Calculated values: ionisation energy, electron affinity and band gap of films that contain zinc

Calculation setup: r2SCAN+rVV10, code unnamed. The table gives ionisation energy, electron affinity and band gap for 14 films that contain zinc.

| crystal | crystal structure | film | ionisation energy (eV) | electron affinity (eV) | band gap (eV) |
|---|---|---|---|---|---|
| ZrZnN2(11-20) | P3m1 | 9.8 Å | 4.52 | 2.0 | 2.51 |
| HgZnTe2(11-20) | R3m | 4.5 Å | 5.42 | 3.5 | 1.91 |
| MgZnO2(010) | Pmc2_1 | 16.8 Å | 5.17 | 3.1 | 2.11 |
| MgZn2Te3(11-20) | P3m1 | 4.4 Å | 5.81 | 2.8 | 3.00 |
| LaZnPO(100) | P4/nmm | 8.0 Å | 4.05 | 2.5 | 1.51 |
| ZnSnAsP(010) | Cc | 4.1 Å | 5.41 | 4.2 | 1.18 |
| ZnMoN2(11-20) | P6_3/mmc | 4.3 Å | 4.40 | 4.2 | 0.25 |
| MgZnTe2(110) | I-42d | 11.1 Å | 5.74 | 3.2 | 2.50 |
| Mg2ZnHgO4(010) | Amm2 | 15.9 Å | 5.84 | 5.1 | 0.73 |
| ZnTe(11-20) | P6_422 | 11.4 Å | 5.03 | 4.3 | 0.73 |
| Mg2ZnO3(010) | Immm | 8.6 Å | 5.16 | 2.1 | 3.10 |
| Zn2AsBr(11-20) | R3m | 8.1 Å | 5.52 | 3.9 | 1.63 |
| Y2ZnNiO6(11-20) | R-3 | 5.4 Å | 6.46 | 5.8 | 0.66 |
| ZnS(11-20) | wurtzite | 7.7 Å | 6.48 | 3.2 | 3.24 |

The electron affinity of Y2ZnNiO6(11-20) is the largest in the set (5.8 eV), and that of ZrZnN2(11-20) is the smallest (2.0 eV). Electron affinity and band gap run against each other here: a larger electron affinity mostly comes with a smaller band gap. MgZnTe2(110) and LaZnPO(100) do not fit the tendency. The electron affinity of MgZnTe2(110) is larger (3.2 eV against 2.5 eV), while its band gap is larger (2.50 eV against 1.51 eV). ZnS(11-20) and ZrZnN2(11-20) are another exception: ZnS(11-20) has the larger electron affinity (3.2 eV against 2.0 eV), yet its band gap is larger (3.24 eV against 2.51 eV).